The following values of density, Poisson's ratio and lattice parameter a were calculated for 6 crystals of space group F-43m that contain ruthenium with SevenNet-0, using SevenNet.

```
crystal   density (g/cm³)  Poisson's ratio   a (Å)
TiAlCoRu            7.266           0.3675  5.9877
TaMnAlRu           10.635           0.3684  6.1028
AlCu2Ru             8.252           0.4078  5.8998
TiNbRuMo            8.841           0.4346  6.3312
AlNiAgRu            8.601           0.4592  6.1048
AlAgRhRu            9.346           0.4636  6.2213
```

The Poisson's ratio and the lattice parameter a generally rise together across the table. The tendency does not hold for AlCu2Ru and TiAlCoRu. The Poisson's ratio of AlCu2Ru is higher, 0.4078 against 0.3675, but its lattice parameter a, 5.8998 Å, is smaller than that of TiAlCoRu, 5.9877 Å. The Poisson's ratio ranges from 0.3675 for TiAlCoRu to 0.4636 for AlAgRhRu.